**Band gap and reflectance at 589 nm of crystals that contain germanium**

The table lists band gap and reflectance at 589 nm for 6 crystals that contain germanium. All values were calculated with MVS in VASP. The crystal structures were relaxed beforehand with r2SCAN+rVV10, a different method.

```
crystal  structure  band gap (eV)  reflectance at 589 nm (%)
PdGeS3        C2/m           1.27                         30
GePb5O8        P-1           2.81                         19
PdGeO3        C2/m           0.76                         16
PdGeTe3       C2/m           0.71                         45
GeSnO3         R-3           3.09                         13
Ge2O3          R-3           3.32                         12
```

Where the band gap is larger, the reflectance at 589 nm is mostly lower. PdGeS3 does not follow this. Its band gap is larger than that of PdGeO3, 1.27 eV against 0.76 eV. Yet its reflectance at 589 nm is higher: 30 % against 16 %.

The reflectance at 589 nm is highest for PdGeTe3 (45 %) and lowest for Ge2O3 (12 %). The mean reflectance at 589 nm is 30 % for the 3 crystals that contain palladium. It is 15 % for the rest.